### Density and volume per atom of crystals of space group Im-3m

The density and volume per atom shown for these 20 crystals of space group Im-3m are calculated values, obtained with PBE in VASP. The mean atomic mass column is read off the formula, not computed in the runs.

| crystal | mean atomic mass (u) | density (g/cm³) | volume per atom (Å³) |
|---|---|---|---|
| Sn4S | 101.4 | 5.7 | 29.35 |
| In3Cu | 102.0 | 6.7 | 25.33 |
| La3N | 107.7 | 7.3 | 24.61 |
| Al4Ni3Pd | 48.8 | 6.3 | 12.80 |
| K | 39.1 | 0.7 | 93.43 |
| KIr3 | 153.9 | 13.1 | 19.51 |
| Ba4Er | 143.3 | 3.7 | 64.07 |
| AgOs4 | 173.8 | 15.6 | 18.46 |
| LuBe4 | 42.2 | 3.2 | 21.95 |
| Mg7Se | 31.1 | 2.3 | 22.59 |
| CdBr6 | 84.5 | 3.7 | 37.97 |
| CsI3 | 128.4 | 4.2 | 51.30 |
| Se | 79.0 | 5.2 | 25.12 |
| Si6Ge | 34.4 | 2.3 | 24.80 |
| Zn4S | 58.7 | 5.0 | 19.57 |
| MnIn3 | 99.8 | 6.4 | 26.09 |
| Cd3Pb4Te | 161.7 | 9.1 | 29.42 |
| CrGa4 | 66.2 | 6.0 | 18.17 |
| Mg3Te | 50.1 | 2.9 | 29.05 |
| As | 74.9 | 5.3 | 23.69 |

The highest density in the table belongs to AgOs4, at 15.6 g/cm³, and the lowest density to K, at 0.7 g/cm³. As a rule, though not without exceptions, the mean atomic mass is higher where the density is higher.

Al4Ni3Pd and Ba4Er do not fit the pattern. The density of Al4Ni3Pd, 6.3 g/cm³, is higher than that of Ba4Er, 3.7 g/cm³, but its mean atomic mass is lower: 48.8 u versus 143.3 u. Ba4Er has heavier atoms than Al4Ni3Pd, yet it is the less dense crystal. The explanation lies in the volume per atom, 64.07 Å³ for Ba4Er and 12.80 Å³ for Al4Ni3Pd. Dividing the mean atomic mass by this larger volume gives Ba4Er the lower density.